Computed values of volumes per atom for crystals of space group C2/m

The table below lists the volumes per atom of 9 crystals of space group C2/m, as I calculated them with MACE-MPA-0 in MACE. I did not calculate the mean atomic mass. It follows directly from the formula of each crystal.

<table>
<tr><th>crystal</th><th>mean atomic mass (u)</th><th>volume per atom (Å³)</th></tr>
<tr><td>Hg</td><td>200.59</td><td>30.09</td></tr>
<tr><td>Nb2W3Mo2</td><td>132.75</td><td>16.50</td></tr>
<tr><td>LiFeAgTe2</td><td>85.17</td><td>26.49</td></tr>
<tr><td>Zr3MoC4</td><td>52.21</td><td>12.32</td></tr>
<tr><td>Sc3NiSi3</td><td>39.69</td><td>16.73</td></tr>
<tr><td>V3MoO8</td><td>31.40</td><td>10.81</td></tr>
<tr><td>Sc5Al2N7</td><td>26.91</td><td>10.66</td></tr>
<tr><td>Si4C</td><td>24.87</td><td>15.91</td></tr>
<tr><td>TiSiO4</td><td>23.32</td><td>10.28</td></tr>
</table>

I find that a higher mean atomic mass usually goes with a larger volume per atom here. The tendency does not hold for V3MoO8 and Si4C. The mean atomic mass of V3MoO8 is higher (31.40 u against 24.87 u), but its volume per atom (10.81 Å³) is smaller than that of Si4C (15.91 Å³).